**Crystals of space group P-3m1 that contain oxygen: Young's modulus and volume per atom**

Table of Young's modulus and volume per atom for 10 crystals of space group P-3m1 that contain oxygen. The calculations were done in the unnamed code with r2SCAN.

| crystal | Young's modulus (GPa) | volume per atom (Å³) |
|---|---|---|
| Mg2TaO3 | 311 | 9.7 |
| Mg2NbO3 | 329 | 9.7 |
| LuGa2InO6 | 219 | 11.7 |
| Hf2CO | 320 | 12.2 |
| ScAlAg2O4 | 125 | 12.4 |
| Lu2O3 | 135 | 12.7 |
| Gd2O3 | 134 | 14.2 |
| Ba3ZrHf2O9 | 263 | 14.7 |
| Ba3ZrPb2O9 | 200 | 15.4 |
| BaSrO2 | 98 | 18.7 |

On the whole, crystals with a larger volume per atom have a lower Young's modulus, though not every pair follows this. Ba3ZrHf2O9 and ScAlAg2O4 don't fit this. The volume per atom of Ba3ZrHf2O9 is larger (14.7 Å³ vs. 12.4 Å³), but its Young's modulus of 263 GPa is higher than the 125 GPa of ScAlAg2O4. Ba3ZrPb2O9 also goes against the trend when compared with Gd2O3. It has the larger volume per atom, 15.4 Å³ to 14.2 Å³, and still its Young's modulus of 200 GPa is higher than the 134 GPa found for Gd2O3. The Young's modulus of Mg2NbO3 is highest in the table at 329 GPa, while that of BaSrO2 is lowest at 98 GPa.

Calculations of this kind don't show whether all of these crystals can be made, and some exist only on paper.